# Screening crystals of three elements by maximum atomic spin moments

Here we give the maximum atomic spin moments for 13 crystals of three elements. These are calculated values, obtained with LDA in GPAW. The crystal structures used here had been relaxed beforehand with PBE+D3(BJ). Mean atomic masses were not computed in this study but derived from the formulas.

| crystal | structure | mean atomic mass (u) | max. spin moment of an atom (μB) |
|---|---|---|---|
| TaFeS4 | P-6m2 | 60.8 | 1.24 |
| VPt3S8 | P2/m | 74.4 | 1.11 |
| Hf2VSe6 | C2/m | 98.0 | 1.03 |
| VSnS4 | P-3m1 | 49.6 | 0.99 |
| ZrVS4 | P-3m1 | 45.1 | 0.97 |
| HfVS4 | P-3m1 | 59.6 | 0.94 |
| TiIrBr6 | C2 | 89.9 | 0.73 |
| Nb3VSe8 | P3m1 | 80.1 | 0.65 |
| TiNbI8 | C2 | 115.6 | 0.57 |
| VBiS4 | P-6m2 | 64.7 | 0.41 |
| TiReS4 | P-6m2 | 60.4 | 0.00 |
| VInTe4 | P2/m | 112.7 | 0.00 |
| TiVS4 | P-3m1 | 37.8 | 0.00 |

In TiVS4 0.00 μB, ZrVS4 0.97 μB, HfVS4 0.94 μB, only one element changes down a group, yet the maximum atomic spin moment neither rises nor falls throughout. No clear relation between mean atomic mass and maximum atomic spin moment shows up in this table. The 4 crystals that contain titanium have a mean maximum atomic spin moment of 0.32 μB, compared with 0.82 μB for the rest. Compare TaFeS4 (mean atomic mass 60.8 u, maximum atomic spin moment 1.24 μB) with TiReS4 (mean atomic mass 60.4 u, maximum atomic spin moment 0.00 μB). The mean atomic mass nearly agrees, while the maximum atomic spin moment does not.